I calculated density of states near the Fermi level, distance to the site's neighbours and change in volume per atom for 15 phosphorus-doped crystals with PBE, using the unnamed plane-wave code. The results are collected in the table below.

| crystal | crystal structure | defect | DOS within 0.4 eV of the Fermi level (states/eV per atom) | mean distance to neighbours (Å) | change in volume (%) |
|---|---|---|---|---|---|
| Si5C | C2/m | P-doped, cell of 36 atoms | 0.1 | 1.941 | 3.01 |
| Si3GeSn2C4 | P3m1 | P-doped, cell of 40 atoms | 0.1 | 2.435 | 2.83 |
| NbN | WC type | P-doped, −0.5% biaxial strain in the (0001) plane, cell of 54 atoms | 0.1 | 2.344 | 0.81 |
| Si5Sn2Pb | Cm | P-doped, cell of 32 atoms | 0.2 | 2.443 | -2.80 |
| ReB2 | P6_3/mmc | P-doped, cell of 24 atoms | 0.2 | 1.989 | 2.98 |
| GaCuS2 | Cm | P-doped, −1% biaxial strain in the (10-10) plane, cell of 32 atoms | 0.2 | 2.231 | -0.05 |
| GeSn2C | P-4m2 | P-doped, cell of 32 atoms | 0.2 | 2.584 | -0.41 |
| Hf3NbC4 | R-3m | P-doped, cell of 32 atoms | 0.2 | 2.457 | 2.66 |
| Hf5C2N3 | R-3m | P-doped, cell of 30 atoms | 0.3 | 2.479 | 3.32 |
| Zr2Hf2NbN5 | R3m | P-doped, cell of 40 atoms | 0.3 | 2.463 | 2.63 |
| TiMo7N8 | P3m1 | P-doped, cell of 32 atoms | 0.5 | 2.350 | 3.34 |
| Hf2W2C3 | R-3m | P-doped, cell of 28 atoms | 0.5 | 2.414 | 3.17 |
| TiB | Pnma | P-doped, cell of 32 atoms | 0.5 | 2.002 | 1.63 |
| CrNiAs | P-62m | P-doped, cell of 27 atoms | 0.6 | 2.363 | -1.48 |
| Mn3SnN | R-3m | P-doped, cell of 30 atoms | 0.7 | 2.244 | 4.83 |

In this table, knowing the distance to the site's neighbours of a crystal tells me little about its change in volume per atom.